### Computed work function and density of states near the Fermi level for a set of films that contain titanium

We start with 10 films that contain titanium. Their work function and density of states near the Fermi level were calculated with PBEsol in Quantum ESPRESSO 7.5, and the table shows the results.

```
crystal         crystal structure                     film  work function (eV)  DOS within 0.2 eV of the Fermi level (states/eV per atom)
Hf2TiC3(001)                    –  14 Å, Ti at the surface               4.851                                                       0.12
Ti2WGe6(001)                 C222                    6.7 Å               4.085                                                       0.92
TiWO4(010)                   Cmmm                    6.9 Å               5.202                                                       0.72
TiRh(11-20)               WC type                    5.7 Å               4.024                                                       1.05
TiC(001)                        –  13 Å, Ti at the surface               4.612                                                       0.14
Ti5NbN6(100)                 C2/m                   19.1 Å               3.149                                                       0.43
TiH2(101)                  I4/mmm                    5.0 Å               4.258                                                       0.68
Hf2TiMoC4(010)               C2/m                    7.9 Å               3.632                                                       0.33
ZrTi2C(11-20)            P6_3/mmc                    7.6 Å               3.337                                                       0.95
ZrTi2C3(001)                    –  13 Å, Zr at the surface               3.678                                                       0.20
```

- TiRh(11-20) stands out with the highest density of states near the Fermi level in the table (1.05 states/eV per atom), while the lowest density of states near the Fermi level belongs to Hf2TiC3(001) (0.12 states/eV per atom).
- In this table the work function and the density of states near the Fermi level show no clear relation to each other.
- Averaged over the 5 crystals that contain carbon, the density of states near the Fermi level is 0.35 states/eV per atom. For the remaining crystals the average is 0.76 states/eV per atom.